### Calculated band gaps for crystals of two elements

This table holds the band gaps of 10 crystals of two elements, calculated with HSE06 in PySCF 2.15.1. Structure relaxation was done earlier, with r2SCAN. I did not calculate the mean atomic mass. It is fixed by the formula of each crystal.

| crystal | structure | mean atomic mass (u) | band gap (eV) |
|---|---|---|---|
| CaS | rock salt | 36.07 | 3.613 |
| SiGe3 | P2_1/m | 61.49 | 0.576 |
| BaBi | P-6m2 | 173.16 | 0.000 |
| SnS2 | I-42d | 60.94 | 3.003 |
| GaP | zinc blende | 50.35 | 2.292 |
| BiCl3 | P6_3/m | 78.83 | 3.803 |
| Si2Sn | I-4m2 | 58.29 | 0.902 |
| K3Sb | Fm-3m | 59.76 | 1.361 |
| HfO2 | rutile | 70.16 | 5.523 |
| CdSe | wurtzite | 95.69 | 1.242 |

The band gap ranges from 0.000 eV for BaBi to 5.523 eV for HfO2. There is no clear tendency linking band gap and mean atomic mass among these entries.